The table below lists the density of states near the Fermi level and work function of 10 films with (11-20) faces, all calculated with LDA in GPAW. The crystal structures were relaxed beforehand with PBEsol, not with the method used for these values.

```
crystal,crystal structure,film,DOS within 0.2 eV of the Fermi level (states/eV per atom),work function (eV)
PtTeSe(11-20),P3m1,3.9 Å,0.237,4.37
NbSiC2(11-20),R3m,4.8 Å,0.278,4.64
Si3C(11-20),R3m,4.9 Å,0.352,5.16
TiVCN(11-20),R3m,8.8 Å,0.422,4.13
TaNbN2(11-20),P-6m2,7.3 Å,0.509,4.48
In2AsP(11-20),R-3m,9.8 Å,0.557,4.71
WP(11-20),WC type,6.4 Å,0.604,4.89
ZrVWC2(11-20),R3m,9.3 Å,0.680,3.79
NbWC(11-20),P3m1,7.7 Å,0.769,4.12
CuIr(11-20),WC type,8.0 Å,1.104,4.93
```

No crystal in the table has a work function above that of Si3C(11-20) (5.16 eV) or below that of ZrVWC2(11-20) (3.79 eV). Do not look for a trend between the density of states near the Fermi level and the work function here, because the table does not show one. Split the table in two: the 3 crystals that contain tungsten average 4.27 eV in work function, and the rest average 4.63 eV.